For 8 films that contain ruthenium, the density of states near the Fermi level and work function given here were computed with PBEsol, using CP2K. Structural relaxation was done separately, with r2SCAN, prior to the calculations reported here.

<table>
<tr><th>crystal</th><th>crystal structure</th><th>film</th><th>DOS within 0.2 eV of the Fermi level (states/eV per atom)</th><th>work function (eV)</th></tr>
<tr><td>V2RuMo(110)</td><td>Heusler</td><td>4.2 Å</td><td>1.053</td><td>4.707</td></tr>
<tr><td>BaRu2As2(101)</td><td>I4/mmm</td><td>11.8 Å</td><td>0.655</td><td>4.254</td></tr>
<tr><td>HfRu(110)</td><td>CsCl type</td><td>4.5 Å</td><td>0.668</td><td>4.303</td></tr>
<tr><td>Al3Ni2Ru(100)</td><td>Cmmm</td><td>4.0 Å</td><td>0.746</td><td>4.757</td></tr>
<tr><td>VRu(110)</td><td>CsCl type</td><td>12.6 Å</td><td>1.319</td><td>4.891</td></tr>
<tr><td>RuB2(100)</td><td>Pmmn</td><td>10.0 Å</td><td>0.293</td><td>5.123</td></tr>
<tr><td>NiRu(110)</td><td>P4/mmm</td><td>7.3 Å</td><td>1.710</td><td>5.158</td></tr>
<tr><td>Al4CoNiRu2(100)</td><td>I4/mmm</td><td>10.4 Å</td><td>0.663</td><td>5.051</td></tr>
</table>

At 1.710 states/eV per atom, the density of states near the Fermi level of NiRu(110) is the highest listed, whereas that of RuB2(100), at 0.293 states/eV per atom, is the lowest. Plotted against each other, the density of states near the Fermi level and the work function of these crystals scatter without a clear trend.